**Comparing minimum optical phonon frequency, isotopically pure lattice thermal conductivity at 300 K and bulk modulus across crystals that contain silicon**

In this example we look at 14 crystals that contain silicon. For each of them the table gives the minimum optical phonon frequency, isotopically pure lattice thermal conductivity at 300 K and bulk modulus, all calculated with PET-OMAD-S using UPET.

| crystal | min. optical phonon at Γ (cm⁻¹) | lattice thermal conductivity at 300 K, single isotopes (W/(m K)) | bulk modulus (GPa) |
|---|---|---|---|
| SiO2 (rutile) | 191.4 | 82.45 | 281.1 |
| FeSi (P2_13) | 198.7 | 15.64 | 213.3 |
| SiC (wurtzite) | 256.7 | 536.83 | 212.6 |
| Si7GeC8 (F-43m) | 200.1 | 270.18 | 208.4 |
| NbRhSi (half-Heusler) | 252.7 | 36.55 | 184.0 |
| Si9Ge (Imm2) | 92.5 | 45.50 | 85.5 |
| Si7Ge (Amm2) | 80.7 | 53.73 | 85.0 |
| Si3Ge (R3m) | 84.5 | 69.49 | 82.2 |
| Si9Sn (Imm2) | 65.3 | 27.35 | 80.6 |
| SiGe2 (I4_1/amd) | 81.1 | 55.44 | 71.5 |
| Si5Sn2Pb (Cmm2) | 42.6 | 12.21 | 60.9 |
| CdAg2SiSe4 (I-42m) | 33.8 | 0.63 | 56.0 |
| SiS2 (I-42d) | 112.5 | 8.80 | 23.8 |
| SiO2 (I-42d) | 130.5 | 10.55 | 22.1 |

Reading down the column, we find that the isotopically pure lattice thermal conductivity at 300 K is highest for SiC, at 536.83 W/(m K), and lowest for CdAg2SiSe4, at 0.63 W/(m K). As a rule of thumb for this table, a higher bulk modulus mostly comes with a higher isotopically pure lattice thermal conductivity at 300 K, even if not every pair of crystals follows it. Not every pair follows the trend, however. FeSi has a higher bulk modulus than Si3Ge, with 213.3 GPa compared with 82.2 GPa, but its isotopically pure lattice thermal conductivity at 300 K of 15.64 W/(m K) is lower than the 69.49 W/(m K) of Si3Ge. A similar bulk modulus does not guarantee a similar isotopically pure lattice thermal conductivity at 300 K, as FeSi and SiC show. With 213.3 GPa and 212.6 GPa, their bulk modulus hardly differs, but the isotopically pure lattice thermal conductivity at 300 K is 15.64 W/(m K) and 536.83 W/(m K) respectively.